### How crystals of space group P3m1 that contain antimony compare in volume per atom and density

The volume per atom and density shown for these 15 crystals of space group P3m1 that contain antimony are calculated values, obtained with PET-OMat-S in UPET.

```
crystal      volume per atom (Å³)  density (g/cm³)
Mn3Ni2PtSb3                18.263              8.5
ZnInNiSb                   19.764              7.6
GaIn2Sb2N                  26.928              5.7
In3SbPN                    25.544              5.5
In3SbAs2                   31.945              5.3
AlIn2Sb3                   34.332              5.0
AlGa3Sb4                   30.099              5.0
Al2GaSbN4                  12.770              4.9
Ga2SbP                     25.361              4.8
GaAlSb2                    30.150              4.7
Al3GaSb4                   30.195              4.4
Al4SbAsN2                  16.156              4.3
Al2GaSbAs2                 25.811              4.2
Al8Sb3As4N                 24.135              3.8
Al6SbP5                    22.190              2.7
```

There is no obvious trend linking volume per atom to density among these crystals. To get the density in g/cm³, take the mean atomic mass in u, divide it by the volume per atom in Å³, and multiply the result by 1.6605. At the top stands AlIn2Sb3, whose volume per atom of 34.332 Å³ is the largest in the table. At the other end lies Al2GaSbN4, at 12.770 Å³. Averaged over the 5 crystals that contain nitrogen, the volume per atom comes to 21.107 Å³. For the others it is 26.811 Å³.